Listed here are 18 point defects in crystals that contain aluminium with their distance to the site's neighbours and substitution energy. All values were calculated with PBE in the unnamed code.

```
crystal      crystal structure                                                                defect  mean distance to neighbours (Å)  substitution energy (eV)
Al2SbAs                     Cm                                            Se-doped, cell of 24 atoms                             2.65                     0.307
Y3Ti3Al2C2                P4mm                                            In-doped, cell of 30 atoms                             3.20                    -0.183
MgAl2O4                   Imma                                            Si-doped, cell of 28 atoms                             1.86                     4.217
Mg3AlGaO6                  R3m                                            Cl-doped, cell of 44 atoms                             2.21                     6.998
Al2InSb3                    Cm                                            Mg-doped, cell of 24 atoms                             2.80                     0.182
Al2AsP                      Cm                                            Te-doped, cell of 48 atoms                             2.70                     1.155
CrAl10W                   P312                                            Zn-doped, cell of 36 atoms                             2.79                     0.580
Ti3NbAl2C2                P3m1                                             S-doped, cell of 32 atoms                             2.30                     0.747
MnAl2O4                 spinel                                            Ag-doped, cell of 56 atoms                             2.17                     3.382
Al8CoCuRu2              P4/mmm                                            Fe-doped, cell of 48 atoms                             2.50                     0.532
AlNi                      R-3m  Pd-doped, +1.6% biaxial strain in the (0001) plane, cell of 32 atoms                             2.70                    -0.546
AlWMo2N4                    Cm                                             C-doped, cell of 24 atoms                             2.08                     1.154
TiTaAl8                   P2/m                                            Pb-doped, cell of 40 atoms                             3.02                     1.444
Al2O3                     R-3c                                             H-doped, cell of 40 atoms                             1.99                     7.915
ZrHfAl4C5                  R3m                                            Hg-doped, cell of 33 atoms                             2.27                     5.314
Al3Ir                 P6_3/mmc                                            Cu-doped, cell of 48 atoms                             2.72                    -0.408
Al2Ga4InSb7                 Cm                                            Zn-doped, cell of 28 atoms                             2.66                     0.414
Ti2AlPt2P                  R3m                                            Co-doped, cell of 24 atoms                             2.44                     0.663
```

The substitution energy ranges from -0.546 eV for Pd-doped AlNi to 7.915 eV for H-doped Al2O3. Crystals with a higher substitution energy mostly have a smaller distance to the site's neighbours.

Compared with Se-doped Al2SbAs, Pb-doped TiTaAl8 has the higher substitution energy (1.444 eV against 0.307 eV), but its distance to the site's neighbours, 3.02 Å, is larger than the 2.65 Å of Se-doped Al2SbAs. A further exception is found for Te-doped Al2AsP and Fe-doped Al8CoCuRu2: Te-doped Al2AsP has the higher substitution energy (1.155 eV against 0.532 eV), yet its distance to the site's neighbours is larger, at 2.70 Å compared with 2.50 Å for Fe-doped Al8CoCuRu2. The 4 crystals that contain oxygen have a mean substitution energy of 5.628 eV, while the others average 0.811 eV.

Only neutral defects are considered. The energies take the pure elements as the source and sink of exchanged atoms.